Table of effective hole mass, effective electron mass and minimum direct gap for crystals of two elements

I calculated the effective hole mass, effective electron mass and minimum direct gap of 10 crystals of two elements with mBJ in VASP 6.6.1, and the table below lists the results. I used structures relaxed beforehand with HSE06. Mean atomic masses follow from the formulas alone.

```
crystal    structure  hole mass (mₑ)  mean atomic mass (u)  electron mass (mₑ)  minimum direct gap (eV)
MgS             P3m1             1.3                  28.2               0.344                    5.060
GeO2        P4_12_12             3.6                  34.9               0.607                    6.343
GeS2        P4_12_12             1.1                  45.6               0.825                    3.146
Ta2O5           C2/m             1.7                  63.1               0.899                    4.724
HfO2          Pca2_1             2.1                  70.2               2.401                    6.231
CdS             P3m1             0.6                  72.2               0.250                    2.606
CdS      zinc blende             0.5                  72.2               0.246                    2.596
GeSe2       P4_12_12             0.9                  76.9               0.676                    2.232
CdSe        wurtzite             0.4                  95.7               0.172                    1.957
GeTe2       P4_12_12             0.6                 109.3               0.713                    1.428
```

Crystals with a larger effective hole mass mostly have a larger minimum direct gap as well, though not in every case. GeSe2 and CdS (P3m1) do not fit the trend: effective hole mass 0.9 mₑ against 0.6 mₑ, yet minimum direct gap 2.232 eV against 2.606 eV, so the minimum direct gap of GeSe2 is smaller. The series GeO2 3.6 mₑ, GeS2 1.1 mₑ, GeSe2 0.9 mₑ, GeTe2 0.6 mₑ shows the effective hole mass going down with each step down the group.